The table lists the mean nearest-neighbour distance and work function of 8 films that contain aluminium, calculated with PBE in VASP.

| crystal | crystal structure | film | mean nearest-neighbour distance (Å) | work function (eV) |
|---|---|---|---|---|
| AlNiCu(110) | Imm2 | 10.5 Å | 2.4695 | 4.766 |
| AlCu3(100) | Pmmn | 6.4 Å | 2.5941 | 4.722 |
| AlCo2Si2(10-10) | P-3m1 | 10.2 Å | 2.2804 | 4.720 |
| Al2Cu(110) | antifluorite | 10.2 Å | 2.5025 | 4.511 |
| Al2GaInCu2(110) | – | 9 Å, Ga at the surface | 2.5213 | 4.257 |
| Al3Ge2(0001) | – | 12 Å, Ge at the surface | 2.8403 | 4.173 |
| SrAlCdSi2(11-20) | P3m1 | 8.6 Å | 2.6730 | 4.041 |
| SrAl4(100) | I4/mmm | 8.9 Å | 2.8122 | 3.724 |

- AlNiCu(110) had the largest work function, at 4.766 eV, and SrAl4(100) the smallest, at 3.724 eV.
- Crystals with a larger mean nearest-neighbour distance mostly had a smaller work function.
- AlCu3(100) (mean nearest-neighbour distance 2.5941 Å, work function 4.722 eV) and Al2Cu(110) (mean nearest-neighbour distance 2.5025 Å, work function 4.511 eV) did not fit: the crystal with the larger mean nearest-neighbour distance had the larger work function.
- Averaged over the 4 crystals that contain copper, the work function was 4.564 eV, against 4.165 eV for the rest.